# Crystals of four elements, calculated minimum direct gaps

We calculated the minimum direct gaps of 9 crystals of four elements with PBE, using CP2K. The results are collected in the table. All calculations started from structures that had been relaxed with LDA. The mean atomic mass was not a result of the calculations. It follows from the formula.

| crystal | structure | minimum direct gap (eV) | mean atomic mass (u) |
|---|---|---|---|
| Sr3ZrTi2O9 | P-3m1 | 2.481 | 40 |
| Li2TaSbO6 | C2/m | 3.449 | 41 |
| Sc2AlBiO6 | R3 | 2.701 | 42 |
| LuAl2BiO6 | P4/mmm | 2.848 | 53 |
| InPb2PO6 | P4/mmm | 0.653 | 66 |
| YZn3As2P | P-6m2 | 0.846 | 67 |
| SrHf2PbO6 | Amm2 | 3.872 | 75 |
| NaTaSeS | P-6m2 | 0.990 | 79 |
| BaHf2PbO6 | P4/mmm | 3.792 | 80 |

SrHf2PbO6 came out with the largest minimum direct gap, 3.872 eV, while InPb2PO6 had the smallest minimum direct gap, 0.653 eV. Across the table, the mean atomic mass gave no clear indication of the minimum direct gap. With almost equal mean atomic masses (79 u and 80 u), NaTaSeS and BaHf2PbO6 still came out with clearly different minimum direct gaps, 0.990 eV and 3.792 eV.

Calculations of this kind do not show whether all of these crystals can be made, and some of them exist only on paper.